# Point defects in crystals that contain barium, calculated outward shift of the neighbours, defect formation energy and maximum shift of a host atom

This page collects calculated outward shift of the neighbours, defect formation energy and maximum shift of a host atom for 14 point defects in crystals that contain barium. The calculations used PET-OMAD-S in UPET.

| crystal | crystal structure | defect | mean outward shift of neighbours (Å) | defect formation energy (eV) | max. shift of a host atom (Å) |
|---|---|---|---|---|---|
| BaSrPt2Sb6 | Amm2 | Pt vacancy (site 1 of 2), cell of 29 atoms | -0.10 | 0.87 | 0.7 |
| Ba2CaNb4PbO12 | I4/mmm | Nb vacancy, cell of 39 atoms | 0.12 | 1.65 | 0.6 |
| BaSrPd4As4 | C2/m | As vacancy (site 2 of 2), cell of 29 atoms | 0.26 | 1.74 | 0.5 |
| Ba2LaTaCu2O8 | P4/mmm | Ta-on-Cu antisite, cell of 28 atoms | -0.05 | -5.14 | 0.3 |
| KBaNa4 | P-6m2 | Ba vacancy, cell of 35 atoms | 0.00 | 0.46 | 0.3 |
| BaIr2B2 | I4/mmm | Ba vacancy, cell of 24 atoms | -0.01 | 2.53 | 0.2 |
| BaSc4Si3 | P4/mmm | Sc vacancy, cell of 31 atoms | -0.05 | 1.98 | 0.2 |
| Ba5Ge3 | P4/ncc | Ge vacancy (next to 1 Ge), cell of 31 atoms | -0.06 | 0.22 | 0.2 |
| Ba | bcc | Ba vacancy, cell of 31 atoms | -0.17 | 0.72 | 0.2 |
| BaPtSi3 | I4mm | Ba vacancy, cell of 24 atoms | -0.06 | 3.37 | 0.1 |
| BaAg2As2 | I4/mmm | Ag-on-As antisite, cell of 25 atoms | -0.02 | 0.60 | 0.1 |
| BaMo6S8 | R-3 | Mo vacancy, cell of 29 atoms | -0.02 | 2.99 | 0.1 |
| BaSi2 | CdI2 type | Ba vacancy, cell of 26 atoms | 0.01 | 2.40 | 0.1 |
| Ba2AuPtAs2 | P-6m2 | Au vacancy, cell of 23 atoms | -0.07 | 0.91 | 0.1 |

We see no clear pattern between defect formation energy and outward shift of the neighbours in this set. The defects are neutral. Their energies are for atoms exchanged with the pure elements.